The values in the following table are the band gap and effective hole mass of 9 crystals of four elements. I obtained them from PBE+SOC calculations carried out in GPAW. The structures used here had been relaxed beforehand with PBEsol, not with the method of the calculations themselves.

```
crystal             band gap (eV)  hole mass (mₑ)
GaInAsP (P-4m2)             0.381            0.08
Al4SbAs2P (P-42m)           0.517            0.22
LaAlInN3 (P3m1)             0.589            0.67
TaAu3Te2Se2 (Cmm2)          0.682            0.29
TaAg3Te2Se2 (Cmm2)          1.192            0.45
AlGaInN3 (P3m1)             1.476            0.71
Li3TaTe2Se2 (Cmm2)          1.854            1.35
ScAlGa2N4 (P-42m)           2.622            1.65
AlGa2BN4 (P-42m)            2.994            0.60
```

Where one crystal has a larger band gap than another, its effective hole mass is usually larger too. Compare TaAg3Te2Se2 and LaAlInN3. Although the band gap of TaAg3Te2Se2 (1.192 eV) is larger than that of LaAlInN3 (0.589 eV), the effective hole mass of TaAg3Te2Se2 (0.45 mₑ) is smaller than that of LaAlInN3 (0.67 mₑ). I find the largest band gap for AlGa2BN4 and the smallest for GaInAsP, at 2.994 eV and 0.381 eV respectively.